Point defects in crystals that contain iron: distance to the site's neighbours, density of states near the Fermi level, change in volume per atom and maximum atomic spin moment

Calculated here with PBE in the unnamed code: distance to the site's neighbours, density of states near the Fermi level, change in volume per atom and maximum atomic spin moment of 15 point defects in crystals that contain iron, one row per crystal.

| crystal | crystal structure | defect | mean distance to neighbours (Å) | DOS within 0.4 eV of the Fermi level (states/eV per atom) | change in volume (%) | max. spin moment of an atom (μB) |
|---|---|---|---|---|---|---|
| TaFe2 | P6_3/mmc | Mn-doped, cell of 36 atoms | 2.816 | 1.25 | -0.38 | 3.11 |
| Fe3Ni4 | R3m | 8.33% Mo | 2.553 | 1.24 | 0.41 | 2.54 |
| FePd4 | R-3m | 14.3% Cr | 2.730 | 1.20 | 0.26 | 3.05 |
| MnFe2Pt | Pmm2 | 25% Pb | 2.718 | 1.03 | 3.56 | 3.25 |
| Fe2Ni5 | Immm | 10% Co | 2.501 | 1.01 | -0.01 | 2.70 |
| Fe2NiPt | P2/m | Al-doped, cell of 32 atoms | 2.649 | 0.98 | 0.21 | 2.85 |
| Fe2Ni2PdPt3 | Cmmm | 16.7% Au | 2.727 | 0.95 | 0.98 | 3.21 |
| Fe3CoNiPd | Amm2 | 25% Pt | 2.611 | 0.93 | 0.09 | 2.85 |
| FeCo3B2 | Fmm2 | Cu-doped, cell of 36 atoms | 2.491 | 0.89 | 0.06 | 2.15 |
| Fe3Co5Pt2 | P4/mmm | Ni-doped, cell of 40 atoms | 2.470 | 0.87 | 0.07 | 2.79 |
| Fe2Co2Ni3Pt | P4mm | Zn-doped, cell of 32 atoms | 2.593 | 0.85 | 0.72 | 2.94 |
| FeCo | C2/m | 8.33% Ni | 2.476 | 0.83 | 0.05 | 2.69 |
| FeNi4Ir2Ge | Pmmm | 25% Cu, −0.5% biaxial strain in the (100) plane | 2.606 | 0.83 | 0.62 | 2.88 |
| MnFe2Ni9 | Cmmm | Cu-doped, cell of 24 atoms | 2.532 | 0.80 | 0.43 | 3.29 |
| Al2FeB6 | R-3m | 12.5% Ge | 2.417 | 0.22 | 1.70 | 1.66 |

Mn-doped TaFe2 has the highest density of states near the Fermi level of the set, 1.25 states/eV per atom, while the lowest density of states near the Fermi level is that of Al2FeB6 with 12.5% Ge, 0.22 states/eV per atom. Set side by side, distance to the site's neighbours and density of states near the Fermi level mostly move in the same direction, a larger distance to the site's neighbours going with a higher density of states near the Fermi level. Not every pair follows the tendency. The distance to the site's neighbours of Fe2Ni2PdPt3 with 16.7% Au is larger than that of Fe3Ni4 with 8.33% Mo (2.727 Å versus 2.553 Å), while its density of states near the Fermi level of 0.95 states/eV per atom is lower than the 1.24 states/eV per atom of Fe3Ni4 with 8.33% Mo.